## Computed density and mean nearest-neighbour distance for crystals of space group P3m1

With r2SCAN in the unnamed plane-wave code, the density and mean nearest-neighbour distance were calculated for 8 crystals of space group P3m1. The table collects the results. Of the listed quantities, only the mean atomic mass is not a calculated result, since the formula fixes it.

| crystal | density (g/cm³) | mean nearest-neighbour distance (Å) | mean atomic mass (u) |
|---|---|---|---|
| AlB2N3 | 3.40 | 1.5913 | 15.1 |
| MgGeAsN | 4.30 | 2.0490 | 46.5 |
| MoSi3C4 | 4.32 | 1.9029 | 28.5 |
| CdHgSn2S4 | 5.26 | 2.6811 | 84.8 |
| Al2InBiAs2 | 5.31 | 2.5691 | 87.9 |
| Ge9Sn4C3 | 5.72 | 2.2487 | 72.8 |
| InNiCu | 8.83 | 2.5398 | 79.0 |
| Ta3VC2 | 13.04 | 2.1422 | 103.0 |

A higher density usually goes with a higher mean atomic mass in this table, with some exceptions. Not every pair follows this. Ge9Sn4C3 has a higher density than CdHgSn2S4, 5.72 g/cm³ against 5.26 g/cm³, yet its mean atomic mass is lower: 72.8 u against 84.8 u.

For CdHgSn2S4, the heavier atoms are outweighed by a larger volume per atom: 26.8 Å³ against 21.1 Å³ for Ge9Sn4C3. This is why CdHgSn2S4 is the less dense of the two. Of all entries, Ta3VC2 has the highest density (13.04 g/cm³) and AlB2N3 the lowest (3.40 g/cm³).